**Crystals that contain selenium: Debye temperature, volume per atom, Poisson's ratio and formation energy**

The table below lists the Debye temperature, volume per atom, Poisson's ratio and formation energy of 15 crystals that contain selenium, all calculated with MACE-MPA-0 in MACE 0.3.16.

```
crystal                elastic Debye temperature (K)  volume per atom (Å³)  Poisson's ratio  formation energy (eV/atom)
GaTlTeSe (C2)                                    120                  32.1             0.25                     -0.3154
IrRu3Se8 (R-3)                                   435                  18.2             0.25                     -0.4230
Ge4Te2SeS (P2/m)                                 275                  24.1             0.26                     -0.1393
Na2MgSeS (I2_12_12_1)                            264                  27.2             0.29                     -1.1126
SnPb4Se5 (I4/mmm)                                181                  29.7             0.29                     -0.5456
Zn2TeSe (R3m)                                    228                  26.7             0.30                     -0.5846
Zn7SeS6 (Imm2)                                   327                  20.7             0.31                     -0.7991
Cd2SeS (R-3m)                                    251                  22.3             0.31                     -0.4908
Pb4TeSeSO (P2/m)                                 152                  28.3             0.31                     -0.5447
Al3InSe6 (Cm)                                    250                  24.2             0.32                     -0.7084
HfPtSe2S2 (Imm2)                                 171                  22.9             0.33                     -0.8037
CdSnTeSe (R3m)                                   164                  28.4             0.34                     -0.3877
Cu2HgSnSe3S (Cm)                                 198                  24.6             0.35                     -0.2906
LaScB2Se6 (R-3)                                  216                  25.7             0.36                     -0.8807
Ca5MgSe6 (Cm)                                    149                  34.6             0.41                     -1.6795
```

The volume per atom and the Debye temperature run roughly against each other: a larger volume per atom usually comes with a lower Debye temperature. Na2MgSeS and HfPtSe2S2 go against this trend. Na2MgSeS has the larger volume per atom of the two (27.2 Å³ against 22.9 Å³), yet its Debye temperature, 264 K, is higher than that of HfPtSe2S2, 171 K. Of the crystals listed, IrRu3Se8 has the highest Debye temperature, 435 K, and GaTlTeSe the lowest, 120 K.